**Calculated Debye temperature, density and Young's modulus of crystals that contain titanium**

Using the unnamed code at the PBEsol level, we calculated the Debye temperature, density and Young's modulus of 9 crystals that contain titanium. The results are tabulated below.

| crystal | structure | elastic Debye temperature (K) | density (g/cm³) | Young's modulus (GPa) |
|---|---|---|---|---|
| TiTa2NbGe4 | I-4m2 | 324.3 | 9.473 | 159 |
| TiIrWMo | F-43m | 392.9 | 14.414 | 319 |
| MgZrTiO5 | Cmc2_1 | 573.9 | 4.098 | 171 |
| TiNb2Si2 | P4/mbm | 608.2 | 6.302 | 323 |
| Sr3Ti2RuO9 | P-3m1 | 631.1 | 5.661 | 269 |
| TiV3Al2C2 | P3m1 | 757.9 | 4.777 | 320 |
| ZrTi2NbN4 | P4/mmm | 773.9 | 6.749 | 439 |
| ZrTi2VN4 | P4/mmm | 824.1 | 6.190 | 440 |
| Ti3Al3C5 | P6_3/mmc | 924.7 | 4.090 | 374 |

The Debye temperature and the Young's modulus broadly move together: crystals with a higher Debye temperature mostly show a higher Young's modulus. Compare MgZrTiO5 with TiIrWMo: the former has the higher Debye temperature, at 573.9 K against 392.9 K, but its Young's modulus of 171 GPa is lower than the 319 GPa of TiIrWMo. Ti3Al3C5 tops the table for Debye temperature with 924.7 K, while TiTa2NbGe4 comes last with 324.3 K.